**Table of work function, density of states near the Fermi level and surface energy for films with (110) faces**

The following table covers 12 films with (110) faces. Their work function, density of states near the Fermi level and surface energy are not measured values but results of PBEsol calculations that I carried out with VASP.

```
crystal        crystal structure   film  work function (eV)  DOS within 0.2 eV of the Fermi level (states/eV per atom)  surface energy (J/m²)
AlCoCu(110)                 I4mm  4.0 Å                 4.5                                                      0.933                  1.905
HfCo2Si(110)              P4/mmm  5.9 Å                 4.1                                                      0.757                  1.903
LiMgSn(110)         half-Heusler  9.0 Å                 3.8                                                      0.572                  0.478
Hf4TiN5(110)              I4/mmm  6.7 Å                 2.4                                                      0.361                  1.664
MnGa(110)                 P4/mmm  5.7 Å                 4.6                                                      0.858                  1.764
MnZn2Au(110)              P4/mmm  3.9 Å                 4.5                                                      0.659                  1.335
TiVGe4(110)                 F222  8.5 Å                 4.1                                                      0.831                  1.834
FePt(110)                 P4/mmm  5.7 Å                 5.1                                                      1.015                  2.547
Zn2PdPt(110)                Pmmm  4.4 Å                 4.8                                                      0.280                  1.456
LiAg2Sn(110)             Heusler  4.6 Å                 4.0                                                      0.341                  0.719
TiGaNiRu(110)               P4mm  6.5 Å                 4.7                                                      0.495                  1.875
MnCo3(110)                P4/mmm  7.9 Å                 4.9                                                      1.196                  2.543
```

Crystals with a higher surface energy mostly have a higher density of states near the Fermi level as well. Zn2PdPt(110) does not fit this tendency: its surface energy is higher than that of LiMgSn(110) (1.456 J/m² against 0.478 J/m²), yet its density of states near the Fermi level is lower (0.280 states/eV per atom against 0.572 states/eV per atom). HfCo2Si(110) and MnGa(110) form another exception. In my results the surface energy of HfCo2Si(110) is 1.903 J/m² and that of MnGa(110) is 1.764 J/m², making it the higher surface energy of the two. The density of states near the Fermi level of HfCo2Si(110), however, is 0.757 states/eV per atom, which is lower than the 0.858 states/eV per atom found for MnGa(110). Of the crystals in the table, 3 contain cobalt. Their mean surface energy is 2.117 J/m², compared with 1.519 J/m² for the remaining ones.